The table lists mean nearest-neighbour distance and density for 10 crystals of space group P-3m1 that contain selenium, calculated with rev-vdW-DF2 in VASP 6.6.1. The mean atomic mass follows directly from the composition and was not calculated.

```json
[
  {"crystal": "PtWSe4", "mean nearest-neighbour distance (Å)": 2.544, "mean atomic mass (u)": 115.8, "density (g/cm³)": 8.977},
  {"crystal": "Mo2Te3Se", "mean nearest-neighbour distance (Å)": 2.672, "mean atomic mass (u)": 108.9, "density (g/cm³)": 7.518},
  {"crystal": "HfPtSe2S2", "mean nearest-neighbour distance (Å)": 2.536, "mean atomic mass (u)": 99.3, "density (g/cm³)": 7.426},
  {"crystal": "Cd3Te2Se", "mean nearest-neighbour distance (Å)": 2.953, "mean atomic mass (u)": 111.9, "density (g/cm³)": 7.033},
  {"crystal": "PtSn3Se8", "mean nearest-neighbour distance (Å)": 2.695, "mean atomic mass (u)": 98.6, "density (g/cm³)": 6.633},
  {"crystal": "ZrPtSe2S2", "mean nearest-neighbour distance (Å)": 2.548, "mean atomic mass (u)": 84.7, "density (g/cm³)": 6.343},
  {"crystal": "TiPtSe2S2", "mean nearest-neighbour distance (Å)": 2.486, "mean atomic mass (u)": 77.5, "density (g/cm³)": 6.336},
  {"crystal": "Ga2Ge2Se5", "mean nearest-neighbour distance (Å)": 2.654, "mean atomic mass (u)": 75.5, "density (g/cm³)": 5.643},
  {"crystal": "TiSnSe4", "mean nearest-neighbour distance (Å)": 2.651, "mean atomic mass (u)": 80.4, "density (g/cm³)": 5.557},
  {"crystal": "ZrVSe2S2", "mean nearest-neighbour distance (Å)": 2.534, "mean atomic mass (u)": 60.7, "density (g/cm³)": 4.763}
]
```

The density and the mean atomic mass tend to rise together: a higher density mostly comes with a higher mean atomic mass. Mo2Te3Se does not fit this trend. Its density is higher than that of Cd3Te2Se (7.518 g/cm³ against 7.033 g/cm³), yet its mean atomic mass is lower (108.9 u against 111.9 u). More room per atom explains why Cd3Te2Se is less dense than Mo2Te3Se even with heavier atoms: the volume per atom is 26.4 Å³ for Cd3Te2Se and 24.1 Å³ for Mo2Te3Se.